# Point defects in crystals that contain oxygen: computed gap between filled and empty levels, maximum shift of a host atom and outward shift of the neighbours

Below you will find gap between filled and empty levels, maximum shift of a host atom and outward shift of the neighbours of 9 point defects in crystals that contain oxygen. The numbers come from PBE calculations run in VASP.

| crystal | crystal structure | defect | gap between filled and empty levels (eV) | max. shift of a host atom (Å) | mean outward shift of neighbours (Å) |
|---|---|---|---|---|---|
| NaScO2 | R-3m | Na vacancy, cell of 27 atoms | 0.00 | 0.07 | 0.07 |
| BaTiO3 | P6_3/mmc | Ti vacancy (site 2 of 2), cell of 29 atoms | 0.00 | 0.20 | 0.16 |
| MnCdO2 | C2/m | Cd-on-Mn antisite, cell of 32 atoms | 0.00 | 0.14 | 0.12 |
| AlGaO3 | C2/m | Ga vacancy, cell of 29 atoms | 0.00 | 0.39 | 0.21 |
| MgCdSn2O6 | Cm | Sn vacancy (site 2 of 2), cell of 29 atoms | 0.05 | 0.44 | 0.28 |
| Li2TaNbO6 | Amm2 | Nb-on-Li antisite, cell of 30 atoms | 0.33 | 0.28 | -0.07 |
| SiGeSn2O8 | Pmmm | Ge-on-Sn antisite (site 1 of 2), cell of 24 atoms | 0.77 | 0.13 | -0.09 |
| Mg2ZnCdO4 | P3m1 | Zn-on-Cd antisite (site 2 of 2), cell of 48 atoms | 0.79 | 0.22 | -0.19 |
| TaSbO5 | C2/m | O vacancy (next to 1 Sb and 2 Ta), cell of 27 atoms | 1.53 | 0.63 | 0.06 |

In most cases a larger gap between filled and empty levels goes along with a smaller outward shift of the neighbours. The Sn vacancy in MgCdSn2O6 goes against this: its gap between filled and empty levels is larger than that of the Na vacancy in NaScO2 (0.05 eV against 0.00 eV), yet its outward shift of the neighbours is larger (0.28 Å against 0.07 Å).